**Computed band gaps of crystals of space group P-6m2**

For 10 crystals of space group P-6m2, the table gives the band gaps as calculated with HSE06+D3(BJ). The calculations were run in VASP 6.6.1. The structures used here come from an earlier relaxation with r2SCAN+D3(BJ), not with the method used for these values. The mean atomic mass in the table is not a result of the calculations. It follows directly from the formula.

| crystal | band gap (eV) | mean atomic mass (u) |
|---|---|---|
| MoSeS | 1.0 | 69 |
| WMo2S6 | 1.4 | 63 |
| NbMoSe4 | 0.0 | 84 |
| AlSe | 1.9 | 53 |
| InTe | 1.0 | 121 |
| Nb2WS6 | 0.0 | 62 |
| InSe | 1.1 | 97 |
| GaSe | 1.9 | 74 |
| InS | 1.7 | 73 |
| TaMoS4 | 0.0 | 68 |

Compare WMo2S6 and Nb2WS6. Their mean atomic masses are 63 u and 62 u, nearly equal, but their band gaps are 1.4 eV and 0.0 eV. Comparing the mean atomic mass with the band gap, there is no clear relation between them for this set of crystals. On average, the band gap is 0.6 eV for the 4 crystals that contain molybdenum and 1.3 eV for the remaining ones.